# Crystals of space group Pmmm: net spin moment per atom and Fermi velocity

The values in the following table are net spin moment per atom and Fermi velocity for 12 crystals of space group Pmmm, all computed with PBE in VASP. All structures had first been relaxed using PBEsol.

```
crystal	net moment per atom (μB)	mean Fermi velocity (×10⁵ m/s)
Fe2PdPt	1.614	4.44
FeCoNiPt	1.395	3.70
AlFe2Cu	1.077	3.70
ScCrH2	0.538	3.31
Mn2AlCu	1.343	3.20
CoNiPt2	0.808	3.19
FeNiPdPt	1.157	3.11
FeCo2Pt	1.591	2.99
FeCo2Pd	1.580	2.94
MnFeNiPt	1.421	2.85
FeCoNi2	1.369	2.85
FeCo2Ni	1.584	2.58
```

Fermi velocity and net spin moment per atom do not appear to be connected in any clear way here. Mn2AlCu and CoNiPt2 are almost equal in Fermi velocity, at 3.20 ×10⁵ m/s and 3.19 ×10⁵ m/s, but clearly apart in net spin moment per atom, at 1.343 μB and 0.808 μB. Fe2PdPt has the highest Fermi velocity here, at 4.44 ×10⁵ m/s, and FeCo2Ni the lowest, at 2.58 ×10⁵ m/s.